### Table: density, effective electron mass and shear modulus for crystals that contain copper

The table below lists the density, effective electron mass and shear modulus of 9 crystals that contain copper, all calculated with PBEsol in the unnamed code.

```
crystal            density (g/cm³)  electron mass (mₑ)  shear modulus (GPa)
LiTa2CuO6 (R-3)               8.16                 0.6                74.07
AlGaCu2O4 (P-3m1)             5.74                 0.5                71.61
TaCuO3 (R-3c)                 8.90                 0.6                55.25
Y2Cu2SeSO2 (Imma)             6.10                 0.3                42.21
Al2Cu2SeS3 (C2)               3.93                 0.2                34.39
Y2TlCuS4 (Cmcm)               5.41                 0.6                31.07
CdCuAgSiS4 (I-4)              4.57                 0.2                23.87
CuAgBr2 (P3m1)                5.53                 0.1                 6.91
CuAgCl2 (P3m1)                4.73                 0.2                 5.71
```

On the whole, the effective electron mass and the shear modulus go up together: a larger effective electron mass tends to come with a higher shear modulus. Y2TlCuS4 and AlGaCu2O4 go the other way. Although the effective electron mass of Y2TlCuS4 (0.6 mₑ) is larger than that of AlGaCu2O4 (0.5 mₑ), the shear modulus of Y2TlCuS4 (31.07 GPa) is lower than that of AlGaCu2O4 (71.61 GPa). Of all crystals in the table, LiTa2CuO6 has the highest shear modulus (74.07 GPa) and CuAgCl2 the lowest shear modulus (5.71 GPa). Looking at the 4 crystals that contain oxygen, their shear modulus averages 60.78 GPa. The other crystals average 20.39 GPa.